## Crystals of space group P3m1: band gap, formation energy, elastic constant C11 and elastic constant C44

I calculated the band gap, formation energy, elastic constant C11 and elastic constant C44 of 12 crystals of space group P3m1 with PBE. The program used was GPAW. The results are collected in the table. PBE tends to give band gaps below the measured values.

```
crystal,band gap (eV),formation energy (eV/atom),C11 (GPa),C44 (GPa)
VAlC2,0.00,0.15,296,67.2
SrAlCdSi2,0.00,-0.14,89,24.7
Si2Ge3Sn,0.00,0.08,120,38.7
GaB2SbAs2,0.00,0.16,171,59.9
Na3Li3Bi2,0.15,-0.42,37,7.8
ZnBeHgTe3,0.48,-0.28,70,18.4
Al2InAs3,0.65,-0.38,112,30.1
YScGaN3,0.86,-1.13,341,82.7
Na3Li3Sb2,0.93,-0.48,40,8.2
ScAlGaN3,1.40,-0.97,455,123.0
AlCuNCl,1.95,-0.72,206,18.1
La2LuYO6,4.06,-3.39,205,61.1
```

The table spans values of the elastic constant C11 from 37 GPa to 455 GPa. The top value is found for ScAlGaN3. The bottom value is found for Na3Li3Bi2. Crystals with a higher elastic constant C44 tend to have a higher elastic constant C11 as well. This is a general trend and not a strict rule.

Comparing Si2Ge3Sn and AlCuNCl shows an exception. The elastic constant C44 is higher for Si2Ge3Sn (38.7 GPa) than for AlCuNCl (18.1 GPa). The elastic constant C11, however, is lower for Si2Ge3Sn (120 GPa) than for AlCuNCl (206 GPa). A mean elastic constant C11 of 334 GPa is found for the 3 crystals that contain nitrogen. The remaining crystals give a mean of 127 GPa.